# Shear modulus and bulk modulus of crystals of space group P-6

Calculations with PET-OMat-S in UPET give the shear modulus and bulk modulus of the 15 crystals of space group P-6 shown in the table.

```
crystal,shear modulus (GPa),bulk modulus (GPa)
Mg5Co9P7,65,150.16
Pt6Si2Ge,38,192.71
Al2Ru3W3Si,53,215.25
Ti3Cr2MoN6,119,247.87
TaNbCN,153,274.74
TiTa2N3,161,261.33
Ni6Si2Ge,57,176.48
CdW6SnSe6,21,42.96
Pd6Si2Ge,49,165.26
Ni6SiGe2,64,174.81
Ca6Ag6As5P,36,59.70
VW2N3,102,302.49
NbMoN2,110,295.63
CaMgGeSe3,15,40.92
Zr6SiSnB,58,116.69
```

Crystals with a higher shear modulus tend to have a higher bulk modulus as well. Compare Mg5Co9P7 and Pt6Si2Ge: the shear modulus is 65 GPa for Mg5Co9P7 and 38 GPa for Pt6Si2Ge, so Mg5Co9P7 has the higher shear modulus. Its bulk modulus, however, is lower: 150.16 GPa against 192.71 GPa.